### Computed maximum shift of a host atom, gap between filled and empty levels and defect formation energy, point defects in crystals that contain cadmium

The table lists maximum shift of a host atom, gap between filled and empty levels and defect formation energy for 9 point defects in crystals that contain cadmium, calculated with PBEsol in the unnamed plane-wave code.

```
crystal    crystal structure                                                                      defect  max. shift of a host atom (Å)  gap between filled and empty levels (eV)  defect formation energy (eV)
MgCd5S6                 P3m1                                         Cd-on-Mg antisite, cell of 48 atoms                           0.08                                       1.3                          1.55
CdTe                wurtzite                                           Cd interstitial, cell of 37 atoms                           0.13                                       0.2                          1.34
HgCdTe2                 P3m1                                         Te-on-Cd antisite, cell of 36 atoms                           0.30                                       0.1                          2.10
BaSrCd4P4               C2/m                                  Cd vacancy (site 1 of 2), cell of 29 atoms                           0.23                                       0.0                          2.31
Ga4CdBi4S                 Cm                                  Bi vacancy (site 3 of 4), cell of 29 atoms                           3.02                                       0.0                          1.64
MgZn2CdS4               P3m1  F interstitial, +1.5% biaxial strain in the (0001) plane, cell of 33 atoms                           0.27                                       0.0                         -1.96
MgCdTe2                 P3m1                                                Mg vacancy, cell of 35 atoms                           0.30                                       0.0                          3.74
CdPtF6                   R-3                                            F interstitial, cell of 33 atoms                           1.09                                       0.0                          0.39
Cd2SnO4                 Pbam                                           Ti interstitial, cell of 29 atoms                           0.86                                       0.0                          0.95
```

Crystals with a larger gap between filled and empty levels mostly have a smaller maximum shift of a host atom. The comparison between the Te-on-Cd antisite in HgCdTe2 and the Cd vacancy in BaSrCd4P4 breaks the pattern. The gap between filled and empty levels is 0.1 eV for the Te-on-Cd antisite in HgCdTe2 and 0.0 eV for the Cd vacancy in BaSrCd4P4, but the maximum shift of a host atom of the Te-on-Cd antisite in HgCdTe2, 0.30 Å, is larger than the 0.23 Å found for the Cd vacancy in BaSrCd4P4. The maximum shift of a host atom spans 0.08 Å (the Cd-on-Mg antisite in MgCd5S6) to 3.02 Å (the Bi vacancy in Ga4CdBi4S).